Crystals of space group P4/mmm, band gaps

Below are band gaps for 10 crystals of space group P4/mmm. The values were computed with HSE03, using VASP. Before these calculations, all structures had been relaxed with r2SCAN. Mean atomic masses are taken from the formulas, not from the calculations.

| crystal | band gap (eV) | mean atomic mass (u) |
|---|---|---|
| Mg2ZnGeO4 | 0.00 | 31.33 |
| BiSb | 0.00 | 165.37 |
| K2TiWO6 | 0.00 | 40.59 |
| Ca2VInO6 | 0.00 | 34.19 |
| Sr2NbFeO6 | 0.00 | 42.00 |
| HfSnO4 | 2.00 | 60.20 |
| Mg2ScTaO6 | 2.19 | 37.05 |
| Sr2ScTaO6 | 2.36 | 49.71 |
| BaZrGa2O6 | 2.58 | 46.40 |
| Ca2ScTaO6 | 2.99 | 40.21 |

Band gap shows no steady trend down the group in the series Mg2ScTaO6 2.19 eV, Ca2ScTaO6 2.99 eV, Sr2ScTaO6 2.36 eV. In this table, mean atomic mass does not follow band gap in any clear way. Crystals that contain tantalum (3 of them) average 2.51 eV in band gap. The remaining crystals average 0.65 eV.